Calculations with PBEsol in CP2K gave ionisation energy, electron affinity and band gap for 12 films with (100) faces. The table collects the results. Before these calculations, all structures were relaxed with r2SCAN.

| crystal | crystal structure | film | ionisation energy (eV) | electron affinity (eV) | band gap (eV) |
|---|---|---|---|---|---|
| BaClF(100) | P4/nmm | 10.9 Å | 6.053 | 1.082 | 5.0 |
| Li2MgZrO4(100) | I-4m2 | 4.2 Å | 5.502 | 1.450 | 4.1 |
| KLaTiO4(100) | P4/nmm | 3.8 Å | 5.367 | 1.648 | 3.7 |
| Sr2TaGaO6(100) | I4/m | 11.1 Å | 5.890 | 2.640 | 3.3 |
| BaCdAsF(100) | P4/nmm | 6.6 Å | 3.513 | 2.833 | 0.7 |
| LaCuSeO(100) | P4/nmm | 4.0 Å | 3.994 | 2.847 | 1.1 |
| Sr2ZrTiO6(100) | I4/m | 8.4 Å | 6.170 | 3.271 | 2.9 |
| ZrHf3O8(100) | Cmmm | 6.8 Å | 7.431 | 3.488 | 3.9 |
| Sr2MgWO6(100) | I4/m | 8.2 Å | 5.497 | 3.618 | 1.9 |
| Al2B3As5(100) | C2 | 4.1 Å | 4.501 | 4.177 | 0.3 |
| Ba2SnPbO6(100) | I4/m | 5.9 Å | 5.275 | 4.247 | 1.0 |
| CaCu2O3(100) | Pmmn | 4.1 Å | 4.819 | 4.520 | 0.3 |

- Crystals that contain zirconium number 3. Their band gap averages 3.6 eV. The rest average 1.9 eV.
- Where the band gap is larger, the ionisation energy is usually higher too.
- One exception is Li2MgZrO4(100). Its band gap of 4.1 eV exceeds the 2.9 eV of Sr2ZrTiO6(100). Its ionisation energy, 5.502 eV, is nevertheless lower than the 6.170 eV of Sr2ZrTiO6(100).